Below are the densities of 11 crystals that contain selenium. We calculated them with PBE, using VASP. The mean atomic mass is not a calculated result. It follows directly from the formula.

| crystal | structure | mean atomic mass (u) | density (g/cm³) |
|---|---|---|---|
| Si3Se2 | R-3c | 48.4 | 2.81 |
| Be3TeSe2 | I4mm | 52.1 | 4.36 |
| Ga2SeS2 | P-3m1 | 56.5 | 4.30 |
| Mg2CdSe3 | P6_3mc | 66.3 | 3.95 |
| NaCaSe6 | Fm-3m | 67.1 | 2.84 |
| Ga3InSe2 | P6mm | 80.3 | 5.42 |
| Ga2SnSe3 | P4mm | 82.5 | 5.03 |
| ZnCdSe2 | P-4m2 | 83.9 | 5.24 |
| Sb2Se3 | P4mm | 96.1 | 4.56 |
| InSe | P2_13 | 96.9 | 6.20 |
| Nb2PtSe5 | P3m1 | 97.0 | 6.69 |

Of all the crystals here, Nb2PtSe5 has the highest density: 6.69 g/cm³. At the other end sits Si3Se2, with 2.81 g/cm³. Compare the density with the mean atomic mass. In most cases the crystal whose density is higher also has the higher mean atomic mass. Be3TeSe2 is an exception. Its density is higher than that of NaCaSe6 (4.36 g/cm³ against 2.84 g/cm³). Yet its mean atomic mass is lower: 52.1 u against 67.1 u. Why is NaCaSe6 less dense than Be3TeSe2, despite heavier atoms? Each atom takes up 39.2 Å³, against 19.9 Å³. The extra room outweighs the extra mass. Density is mass per atom divided by volume per atom. Ga3InSe2 and Sb2Se3 also break the pattern. Ga3InSe2 has the higher density, at 5.42 g/cm³ against 4.56 g/cm³. Yet its mean atomic mass is lower: 80.3 u against 96.1 u. Sb2Se3 is the less dense crystal, though its atoms are heavier. That comes down to volume. Each atom occupies 35.0 Å³ in Sb2Se3 and 24.6 Å³ in Ga3InSe2. Mass divided by volume per atom gives the density.